Films with (100) faces that contain oxygen: mean nearest-neighbour distance, band gap and surface energy

The mean nearest-neighbour distance, band gap and surface energy of 9 films with (100) faces that contain oxygen were computed at the PBE level with VASP. The table below collects the results.

| crystal | crystal structure | film | mean nearest-neighbour distance (Å) | band gap (eV) | surface energy (J/m²) |
|---|---|---|---|---|---|
| VAlO4(100) | I-4m2 | 3.7 Å | 1.76 | 2.76 | 0.221 |
| Ti2O3(100) | Pnma | 15.8 Å | 2.01 | 0.00 | 1.240 |
| IrWO4(100) | Cmmm | 6.6 Å | 1.94 | 0.00 | 1.393 |
| CdSO4(100) | Pmn2_1 | 13.2 Å | 1.62 | 2.72 | 0.319 |
| NaTaO3(100) | Cmcm | 3.6 Å | 1.99 | 2.83 | 0.365 |
| ZrHfTi2O8(100) | I-4m2 | 10.2 Å | 1.87 | 2.97 | 0.637 |
| ZrO2(100) | P4_2/nmc | 9.1 Å | 2.07 | 2.88 | 1.324 |
| SiGeO4(100) | Cmmm | 6.1 Å | 1.76 | 3.05 | 0.745 |
| HfO2(100) | Pca2_1 | 5.3 Å | 1.99 | 4.10 | 1.141 |

A larger mean nearest-neighbour distance generally went together with a higher surface energy. Ti2O3(100) was an exception when compared with IrWO4(100). Its mean nearest-neighbour distance was larger, 2.01 Å against 1.94 Å, and yet its surface energy was lower, 1.240 J/m² against 1.393 J/m². IrWO4(100) had the highest surface energy in the table (1.393 J/m²), and VAlO4(100) had the lowest surface energy (0.221 J/m²).